# Effective hole mass, formation energy and band gap for a set of crystals of space group R3m that contain germanium

The table lists the effective hole mass, formation energy and band gap of 6 crystals of space group R3m that contain germanium, calculated with PBE in CP2K 2026.2.

| crystal | hole mass (mₑ) | formation energy (eV/atom) | band gap (eV) |
|---|---|---|---|
| ZrSi2GeO8 | 1.9 | -2.458 | 3.8 |
| Si7GeC8 | 0.7 | -0.179 | 1.9 |
| Si6GeC7 | 0.6 | -0.170 | 1.9 |
| GeSnSeS | 0.3 | -0.308 | 0.3 |
| Si7Ge3 | 0.2 | 0.024 | 0.4 |
| Si5Ge9 | 0.1 | 0.024 | 0.5 |

A larger band gap tends to go with a larger effective hole mass. Exceptions exist. For Si5Ge9, the band gap is 0.5 eV and the effective hole mass 0.1 mₑ, for GeSnSeS they are 0.3 eV and 0.3 mₑ, so the band gap of Si5Ge9 is larger while its effective hole mass is smaller. The largest band gap in the table belongs to ZrSi2GeO8, 3.8 eV, the smallest to GeSnSeS, 0.3 eV.